### Worked example: outward shift of the neighbours and maximum gap near the Fermi level of point defects in crystals that contain tungsten

Using VASP at the PBE level, we computed the outward shift of the neighbours and maximum gap near the Fermi level of 11 point defects in crystals that contain tungsten. The table collects these results.

| crystal | crystal structure | defect | mean outward shift of neighbours (Å) | max. gap near the Fermi level (eV) |
|---|---|---|---|---|
| WO3 | P-42_1m | W vacancy, cell of 31 atoms | -0.284 | 1.0 |
| MgZnW2O8 | P2 | W vacancy (site 2 of 2), cell of 23 atoms | -0.202 | 2.5 |
| WTe2 | – | W vacancy, sheet, cell of 35 atoms | -0.123 | 0.5 |
| WTeS | – | S-on-Te antisite, sheet, cell of 36 atoms | -0.021 | 1.2 |
| WSeS | – | Se-on-S antisite, sheet, cell of 36 atoms | 0.008 | 1.7 |
| WSe2 | – | W-on-Se antisite, sheet, cell of 36 atoms | 0.020 | 0.8 |
| HfWO5 | Pmma | O vacancy (site 4 of 4), cell of 27 atoms | 0.044 | 0.7 |
| WS2 | – | W vacancy, sheet, cell of 35 atoms | 0.064 | 0.7 |
| GaCuW2O8 | P2 | Cu-on-W antisite (6-fold site), cell of 24 atoms | 0.099 | 1.4 |
| La2HfWO8 | Pc | La vacancy (site 2 of 2), cell of 23 atoms | 0.170 | 2.8 |
| WMoO6 | P4mm | O vacancy (next to 1 W), −1.5% biaxial strain in the (001) plane, cell of 31 atoms | 0.598 | 0.4 |

No crystal in the table exceeds the La vacancy in La2HfWO8 in maximum gap near the Fermi level (2.8 eV), and none falls below the O vacancy in WMoO6 (0.4 eV). We looked for a link between the maximum gap near the Fermi level and the outward shift of the neighbours in this table and found none that is clear.